This screening covered 11 crystals of two elements. Their Poisson's ratio, density and elastic constant C12 were computed with optB88-vdW in VASP 6.6.1 and are collected in the table.

```
crystal               Poisson's ratio  density (g/cm³)  C12 (GPa)
Li2Se (antifluorite)             0.19             2.85       18.1
ScCu (CsCl type)                 0.31             5.29       73.0
ScCd (CsCl type)                 0.30             6.00       62.2
MgAg (CsCl type)                 0.32             6.04       59.5
ScBi (rock salt)                 0.27             7.76       20.9
LaBi (rock salt)                 0.26             7.89       12.5
AlRh (CsCl type)                 0.31             7.98      152.0
MnRh (CsCl type)                 0.31             9.48      148.5
HfN (rock salt)                  0.26            13.73      112.9
FeIr3 (Cu3Au type)               0.26            18.65      193.2
HfIr3 (Cu3Au type)               0.27            20.03      214.6
```

Of all the crystals in the table, HfIr3 has the highest density (20.03 g/cm³) and Li2Se has the lowest density (2.85 g/cm³). On the whole, the higher the density, the higher the elastic constant C12.

Compare LaBi and ScCu. The density of LaBi (7.89 g/cm³) is higher than that of ScCu (5.29 g/cm³), but the elastic constant C12 of LaBi (12.5 GPa) is lower than that of ScCu (73.0 GPa). The 5 crystals that belong to the CsCl type have a mean density of 6.96 g/cm³, compared with 11.82 g/cm³ for the rest.